# Volume per atom, density and band gap of crystals that contain magnesium

The table covers 9 crystals that contain magnesium. Its columns give the volume per atom, density and band gap, as calculated with AM05 in SIESTA 5.4.2. The column for mean atomic mass is taken from the formula of each crystal. It is not a calculated result.

| crystal | volume per atom (Å³) | mean atomic mass (u) | density (g/cm³) | band gap (eV) |
|---|---|---|---|---|
| MgAu (CsCl type) | 17.6 | 110.6 | 10.466 | 0.000 |
| MgZn3O4 (Amm2) | 12.5 | 35.6 | 4.725 | 1.484 |
| MgSiO3 (C2/m) | 9.3 | 20.1 | 3.593 | 4.314 |
| Mg2AsBr (P-6m2) | 26.5 | 50.9 | 3.188 | 0.504 |
| KMgAs (P4/nmm) | 26.9 | 46.1 | 2.845 | 1.249 |
| MgSn2As2 (R-3m) | 24.2 | 82.3 | 5.650 | 0.000 |
| MgS (P6_3mc) | 23.3 | 28.2 | 2.007 | 3.407 |
| MgCd2HgSe4 (Cm) | 28.8 | 95.7 | 5.517 | 0.697 |
| BaMgHfTiO6 (F-43m) | 12.9 | 48.4 | 6.248 | 1.628 |

The mean atomic mass and the band gap tend to move in opposite directions. A higher mean atomic mass usually goes with a smaller band gap. Compare MgCd2HgSe4 and Mg2AsBr. The mean atomic mass is 95.7 u for MgCd2HgSe4 and 50.9 u for Mg2AsBr. The band gap is 0.697 eV for MgCd2HgSe4 and 0.504 eV for Mg2AsBr. So MgCd2HgSe4 has the higher mean atomic mass but the larger band gap. The 3 crystals that contain oxygen have a mean band gap of 2.475 eV. The others have a mean of 0.976 eV.